# Calculated volume per atom, formation energy and density of crystals of four elements

For 9 crystals of four elements we collect here the volume per atom, formation energy and density, obtained from calculations with PBEsol in VASP.

| crystal | volume per atom (Å³) | formation energy (eV/atom) | density (g/cm³) |
|---|---|---|---|
| Al6GaInN8 (C2/m) | 9.1 | −0.956 | 5.258 |
| TiNiSiGe (Pm) | 13.9 | −0.456 | 6.177 |
| Cr2WMoSi8 (P-1) | 12.5 | −0.481 | 6.718 |
| SrAl2PbO6 (R32) | 10.7 | −2.412 | 6.935 |
| BaCaTa2O6 (Fm-3m) | 13.2 | −2.924 | 8.014 |
| SnPbBi2O6 (R-3) | 16.2 | −1.344 | 8.589 |
| Hf2GePbO6 (P4/mmm) | 13.6 | −2.438 | 8.957 |
| Y2Hf3PC4 (R3m) | 14.5 | −0.809 | 9.075 |
| GaNiIrBi (Pmn2_1) | 17.6 | −0.083 | 12.478 |

Of the crystals in the table, GaNiIrBi has the largest volume per atom, at 17.6 Å³, and Al6GaInN8 the smallest, at 9.1 Å³. On the whole, the volume per atom is larger in crystals whose density is higher, although not in every case. A counterexample is provided by SrAl2PbO6 and TiNiSiGe. With a density of 6.935 g/cm³, SrAl2PbO6 lies above TiNiSiGe at 6.177 g/cm³, but its volume per atom, at 10.7 Å³, is smaller than the 13.9 Å³ found for TiNiSiGe. Recall that density is simply mass per volume. For a crystal this means the mean atomic mass, in u, divided by the volume per atom, in Å³, and the factor 1.6605 turns this into g/cm³.